Table of defect formation energy and maximum gap near the Fermi level for 18 point defects in crystals that contain lithium. The calculations were done in SIESTA 5.4.2 with PBEsol.

```json
[
  {"crystal": "Li2ZrF6", "crystal structure": "P-31m", "defect": "Li vacancy, cell of 26 atoms", "defect formation energy (eV)": 7.47, "max. gap near the Fermi level (eV)": 6.7},
  {"crystal": "Li5BrCl4", "crystal structure": "Immm", "defect": "Li vacancy (site 3 of 3), cell of 29 atoms", "defect formation energy (eV)": 4.56, "max. gap near the Fermi level (eV)": 5.9},
  {"crystal": "LiAlO2", "crystal structure": "P4_12_12", "defect": "H interstitial, cell of 33 atoms", "defect formation energy (eV)": 3.15, "max. gap near the Fermi level (eV)": 4.3},
  {"crystal": "LiTaO3", "crystal structure": "R3c", "defect": "Li-on-Ta antisite, cell of 40 atoms", "defect formation energy (eV)": 13.73, "max. gap near the Fermi level (eV)": 3.5},
  {"crystal": "Li2TaNbO6", "crystal structure": "R3", "defect": "Nb-on-Ta antisite, cell of 40 atoms", "defect formation energy (eV)": 0.77, "max. gap near the Fermi level (eV)": 3.4},
  {"crystal": "LiC", "crystal structure": "Immm", "defect": "Li vacancy, −1.2% biaxial strain in the (001) plane, cell of 31 atoms", "defect formation energy (eV)": 4.28, "max. gap near the Fermi level (eV)": 3.2},
  {"crystal": "Li4AgF5", "crystal structure": "C2/m", "defect": "Li vacancy (6-fold site), cell of 29 atoms", "defect formation energy (eV)": 5.10, "max. gap near the Fermi level (eV)": 3.2},
  {"crystal": "LiH2N", "crystal structure": "I-4", "defect": "H interstitial, cell of 65 atoms", "defect formation energy (eV)": 1.75, "max. gap near the Fermi level (eV)": 2.8},
  {"crystal": "Li7SbO6", "crystal structure": "R3", "defect": "Li interstitial, cell of 29 atoms", "defect formation energy (eV)": -0.79, "max. gap near the Fermi level (eV)": 2.7},
  {"crystal": "Li4Cd2SiGeO8", "crystal structure": "Pm", "defect": "O vacancy (site 4 of 6), cell of 31 atoms", "defect formation energy (eV)": 3.55, "max. gap near the Fermi level (eV)": 2.5},
  {"crystal": "LiO", "crystal structure": "P-62m", "defect": "O vacancy (site 1 of 2), cell of 35 atoms", "defect formation energy (eV)": -2.23, "max. gap near the Fermi level (eV)": 2.1},
  {"crystal": "Li5PCl2", "crystal structure": "P2/m", "defect": "Li vacancy (site 3 of 5), cell of 31 atoms", "defect formation energy (eV)": 1.69, "max. gap near the Fermi level (eV)": 1.7},
  {"crystal": "LiGaS2", "crystal structure": "Pmn2_1", "defect": "S vacancy (next to 3 Ga and 1 Li), cell of 31 atoms", "defect formation energy (eV)": 3.13, "max. gap near the Fermi level (eV)": 1.6},
  {"crystal": "BaLi2Ta2O7", "crystal structure": "I4/mmm", "defect": "Ta vacancy, cell of 23 atoms", "defect formation energy (eV)": 17.77, "max. gap near the Fermi level (eV)": 1.5},
  {"crystal": "Li3CrO4", "crystal structure": "Pmn2_1", "defect": "O vacancy (site 3 of 3), cell of 31 atoms", "defect formation energy (eV)": 4.91, "max. gap near the Fermi level (eV)": 1.5},
  {"crystal": "LiAlW2O8", "crystal structure": "P2", "defect": "W interstitial, cell of 25 atoms", "defect formation energy (eV)": 2.41, "max. gap near the Fermi level (eV)": 1.4},
  {"crystal": "Li2BiSbO6", "crystal structure": "R3", "defect": "Sb interstitial, cell of 41 atoms", "defect formation energy (eV)": -2.12, "max. gap near the Fermi level (eV)": 1.3},
  {"crystal": "Li5TiP3", "crystal structure": "C2/c", "defect": "Ti vacancy, cell of 35 atoms", "defect formation energy (eV)": 5.90, "max. gap near the Fermi level (eV)": 0.9}
]
```

Of all crystals in the table, the Ta vacancy in BaLi2Ta2O7 has the highest defect formation energy (17.77 eV) and the O vacancy in LiO the lowest defect formation energy (−2.23 eV). In this table, maximum gap near the Fermi level and defect formation energy don't show any clear relation. Splitting the table: the 3 crystals that contain tantalum average 10.76 eV in defect formation energy, the rest 2.85 eV.